Below are 7 silicon-doped crystals. For each, the table gives maximum gap near the Fermi level, change in volume per atom and distance to the site's neighbours as calculated with GFN1-xTB in tblite 0.8.0.

| crystal | crystal structure | defect | max. gap near the Fermi level (eV) | change in volume (%) | mean distance to neighbours (Å) |
|---|---|---|---|---|---|
| B3PN2 | Cm | Si-doped, cell of 36 atoms | 0.4 | 6.25 | 1.7329 |
| C | diamond | Si-doped, cell of 54 atoms | 5.7 | 3.54 | 1.7405 |
| BP | I-4m2 | Si-doped, +1.6% biaxial strain in the (001) plane, cell of 32 atoms | 1.8 | 0.40 | 1.9891 |
| GaB5As6 | Cm | Si-doped, cell of 36 atoms | 0.7 | -0.18 | 2.0066 |
| GeC7 | P-43m | Si-doped, cell of 64 atoms | 4.5 | -0.30 | 1.7767 |
| Ge3C5 | P-43m | Si-doped, cell of 64 atoms | 2.4 | -0.32 | 1.9195 |
| Ge | P4_32_12 | Si-doped, cell of 24 atoms | 0.6 | -0.42 | 2.4895 |

A larger distance to the site's neighbours mostly goes with a smaller change in volume per atom in this table. Compare Si-doped BP with Si-doped GeC7. Si-doped BP has the larger distance to the site's neighbours (1.9891 Å against 1.7767 Å), but its change in volume per atom is larger (0.40 % against -0.30 %). Split the table by whether the crystals contain germanium. The 3 that do have a mean change in volume per atom of -0.35 %. The others average 2.50 %. For Si-doped B3PN2 and Si-doped C, the distance to the site's neighbours is close (1.7329 Å, 1.7405 Å). The change in volume per atom is 6.25 % for Si-doped B3PN2 and 3.54 % for Si-doped C.